**Formation energies calculated for crystals that contain tantalum**

The table contains 8 crystals that contain tantalum together with their formation energies, which were calculated with PBE in GPAW. No calculation was needed for the mean atomic mass, as it was obtained from the formula of each crystal.

```
crystal      structure  mean atomic mass (u)  formation energy (eV/atom)
TaW14Mo          I-42m                   178                      0.0662
TaMo         CsCl type                   138                     -0.1845
TiTaSiGe            Cm                    82                     -0.3407
Ta2InC        P6_3/mmc                   122                     -0.4234
TiTa2Si4Ge2       C222                    74                     -0.4377
ScTaB4            Pmmm                    45                     -0.8991
TaIr3O8           Cmmm                    74                     -1.2922
Ba2ScTaO6         Amm2                    60                     -3.1116
```

- Of all the crystals in the table, TaW14Mo had the highest formation energy (0.0662 eV/atom), and Ba2ScTaO6 had the lowest formation energy (-3.1116 eV/atom).
- When the crystals were compared, those with a higher mean atomic mass mostly also had a higher formation energy.
- Ta2InC and TiTaSiGe went against this. With 122 u, Ta2InC had a higher mean atomic mass than TiTaSiGe, which had 82 u. Even so, the formation energy of Ta2InC, -0.4234 eV/atom, was lower than that of TiTaSiGe, -0.3407 eV/atom.